This table brings together 9 crystals that contain antimony and reports their maximum zone-centre phonon frequency without LO shift and mean nearest-neighbour distance, which we compute with LDA in VASP.

```
crystal       structure  max. phonon at Γ, no LO shift (cm⁻¹)  mean nearest-neighbour distance (Å)
Al2InSb3          I-4m2                                 326.9                               2.6812
ZnCdSb3I             Cc                                 204.7                               2.6695
Ca3SbN            Pm-3m                                 328.7                               2.5724
CuSbI4             P2/m                                 167.2                               2.8147
AlSb        zinc blende                                 316.1                               2.6544
CuSbBr4            P2/m                                 194.9                               2.6123
Al3GaSbAs3           Cm                                 360.4                               2.4581
InAlSb2           P-4m2                                 312.6                               2.6965
Al2GaSbN2          P3m1                                 711.5                               2.0407
```

The table shows a tendency for the maximum zone-centre phonon frequency without LO shift to decrease as the mean nearest-neighbour distance increases. Compare Al2InSb3 with CuSbBr4: the mean nearest-neighbour distance of Al2InSb3, 2.6812 Å, exceeds that of CuSbBr4, 2.6123 Å, yet the maximum zone-centre phonon frequency without LO shift of Al2InSb3, 326.9 cm⁻¹, is higher than the 194.9 cm⁻¹ of CuSbBr4. At the top of the range in mean nearest-neighbour distance stands CuSbI4 with 2.8147 Å. At the bottom stands Al2GaSbN2 with 2.0407 Å. Whether all of these crystals can be made is a question that calculations of this kind do not answer, and some of them exist only on paper.